# Table of elastic constant C12 and maximum zone-centre phonon frequency without LO shift for crystals of three elements

Listed are 13 crystals of three elements with their elastic constant C12 and maximum zone-centre phonon frequency without LO shift, as calculated with MACE-MPA-0 in MACE. The mean atomic mass is not a calculated result but follows from the chemical formula.

| crystal | structure | mean atomic mass (u) | C12 (GPa) | max. phonon at Γ, no LO shift (cm⁻¹) |
|---|---|---|---|---|
| Nb2Si3C5 | P3m1 | 33.0 | 133.96 | 782 |
| V2FeMo | Heusler | 63.4 | 196.79 | 256 |
| Fe2Co21B6 | Fm-3m | 48.8 | 161.41 | 577 |
| Ta6AlPt | Pm-3 | 163.5 | 122.93 | 167 |
| ZrNi2Sn | P6_3/mmc | 81.8 | 135.52 | 230 |
| LuNbC2 | R-3m | 73.0 | 121.04 | 598 |
| Ti3Nb3C4 | P-3m1 | 47.0 | 105.39 | 631 |
| DyYN2 | P4/mmm | 69.9 | 76.21 | 428 |
| Ti3AlN4 | R-3m | 28.3 | 131.92 | 713 |
| ZrTaN2 | P-6 | 75.0 | 187.89 | 527 |
| Fe9Pd2Pt | P4/mmm | 75.9 | 136.87 | 200 |
| In2AuSb3 | P-3m1 | 132.0 | 36.63 | 119 |
| V3Fe3Sn2 | P-6m2 | 69.7 | 113.12 | 243 |

No consistent connection between mean atomic mass and elastic constant C12 appears in the table.